# The density of states near the Fermi level and formation energy of crystals that contain palladium

Here are the density of states near the Fermi level and formation energy I calculated for 8 crystals that contain palladium, using PBEsol as implemented in GPAW. I included the mean atomic mass, though it comes from the formula alone and not from the calculations.

```
crystal     structure  DOS within 0.2 eV of the Fermi level (states/eV per atom)  mean atomic mass (u)  formation energy (eV/atom)
FeCoCuPd         Pmmm                                                       0.81                    71                      0.0573
Ca2MgZnPd        Imm2                                                       0.59                    55                     -0.4063
Ni2PdSb4         C2/m                                                       0.51                   102                     -0.2371
Ti2NiPdSi4         Pm                                                       0.46                    47                     -0.5032
MnPd           P4/mmm                                                       0.45                    81                     -0.1592
Ag2PdSn        P2_1/m                                                       0.35                   110                     -0.2239
Cu5PdSn2           Pm                                                       0.30                    83                     -0.1361
Pd2Pt2GeSn       Pmmm                                                       0.27                   132                     -0.4202
```

Of all the crystals in the table, FeCoCuPd has the highest density of states near the Fermi level, at 0.81 states/eV per atom, while Pd2Pt2GeSn has the lowest, at 0.27 states/eV per atom. The mean atomic mass tends to move opposite to the density of states near the Fermi level, in the sense that crystals whose density of states near the Fermi level is higher mostly have a lower mean atomic mass. FeCoCuPd and Ti2NiPdSi4 go against the trend. With a density of states near the Fermi level of 0.81 states/eV per atom, FeCoCuPd lies above Ti2NiPdSi4 at 0.46 states/eV per atom, while its mean atomic mass is higher, at 71 u against 47 u. Among the crystals that contain tin, of which there are 3, the mean density of states near the Fermi level comes to 0.31 states/eV per atom. The other crystals have a mean of 0.56 states/eV per atom.